**Volume per atom, bulk modulus and Debye temperature of crystals of space group Immm that contain nitrogen**

The table lists the volume per atom, bulk modulus and Debye temperature of 16 crystals of space group Immm that contain nitrogen. All values were calculated with MACE-MPA-0 in MACE.

```
crystal     volume per atom (Å³)  bulk modulus (GPa)  elastic Debye temperature (K)
Ti3CN2                     9.673              284.99                            967
Ti4VCN4                    9.431              275.73                            914
YSc2N3                    12.696              188.11                            771
ZrTi4N5                   10.169              246.26                            751
Sc3SN2                    13.285              144.58                            705
La3Si2N3O4                12.100              169.25                            551
Zr2Hf3CN4                 11.989              277.88                            551
NbCr2N3                    9.461              229.31                            507
Hf2TiNb2N5                11.030              256.31                            476
Hf3V2N5                   10.805              225.78                            474
La3Ge2N3O4                13.062              156.25                            470
ZrHf4N5                   11.770              273.16                            469
Zr2InN3                   12.521              198.95                            459
La2TaN3O                  14.954              176.07                            431
La3Sn2N3O4                14.783              149.75                            401
Hf2TeN2                   18.901               88.82                            262
```

Crystals with a higher bulk modulus mostly have a smaller volume per atom. Zr2Hf3CN4 is an exception. Its bulk modulus is higher than that of NbCr2N3 (277.88 GPa against 229.31 GPa). But its volume per atom is larger: 11.989 Å³ against 9.461 Å³. Consider La3Si2N3O4 12.100 Å³, La3Ge2N3O4 13.062 Å³, La3Sn2N3O4 14.783 Å³. One element goes down a group from each crystal to the next. The volume per atom rises every time.